Calculations with PBEsol in GPAW gave distance to the site's neighbours, density of states near the Fermi level and change in volume per atom for 19 point defects in crystals that contain silicon, as tabulated below.

| crystal | crystal structure | defect | mean distance to neighbours (Å) | DOS within 0.4 eV of the Fermi level (states/eV per atom) | change in volume (%) |
|---|---|---|---|---|---|
| Sr5Si2Se | P4/mmm | 10% La | 3.1191 | 0.5 | 1.1 |
| Si2C | P-3m1 | Sn-doped, cell of 24 atoms | 2.9395 | 0.2 | 18.0 |
| Pd3Pt3Si2Ge | Amm2 | 11.1% Cd | 2.8230 | 0.2 | 1.2 |
| Nb4SiC3 | P6_3/mmc | 16.7% Sb | 2.8126 | 0.4 | 1.3 |
| ZrSi | Pnma | 6.25% Al, −1.6% biaxial strain in the (001) plane | 2.7159 | 0.3 | 0.5 |
| WSi2 | I4/mmm | 5.56% Sn, +2% biaxial strain in the (001) plane | 2.7106 | 0.1 | 1.1 |
| ZrTiSi2 | Pmn2_1 | 25% Ge | 2.6712 | 0.4 | 1.7 |
| MoSiGe | I4mm | W-doped, cell of 27 atoms | 2.6562 | 0.2 | 0.1 |
| SiGe4Sn | P3m1 | Sb-doped, cell of 24 atoms | 2.6419 | 0.2 | 0.7 |
| ScAuSi | P-6m2 | In-doped, cell of 24 atoms | 2.6144 | 0.4 | 1.5 |
| Co3Pt5Si7Ge | Pm | 14.3% Al | 2.5562 | 0.3 | 1.0 |
| Si7Ge | R-3m | As-doped, cell of 32 atoms | 2.5472 | 0.4 | 0.6 |
| SiGe2Pb | R3m | Al-doped, cell of 28 atoms | 2.5240 | 0.2 | 0.2 |
| Si4Ge5Sn | R3m | Al-doped, cell of 30 atoms | 2.4726 | 0.1 | 0.6 |
| Si3Ge4Sn | R3m | Al-doped, cell of 32 atoms | 2.4451 | 0.1 | −1.4 |
| Si4Ge3C | Amm2 | As-doped, cell of 32 atoms | 2.3719 | 0.1 | −0.2 |
| Si2Ge3C | P3m1 | 8.33% Al | 2.3696 | 0.1 | −0.1 |
| ScCo2Si2 | I4/mmm | Ni-doped, cell of 25 atoms | 2.2531 | 0.6 | 0.1 |
| SiGe5C2 | R3m | B-doped, cell of 32 atoms | 2.0480 | 0.1 | −3.1 |

- Of all entries, Sn-doped Si2C shows the largest change in volume per atom and B-doped SiGe5C2 the smallest: 18.0 % against −3.1 %.
- In most pairs of crystals, the one with the larger distance to the site's neighbours also has the larger change in volume per atom.
- ZrSi with 6.25% Al and In-doped ScAuSi do not fit this pattern. Distance to the site's neighbours is larger for ZrSi with 6.25% Al (2.7159 Å against 2.6144 Å), while its change in volume per atom is smaller (0.5 % against 1.5 %).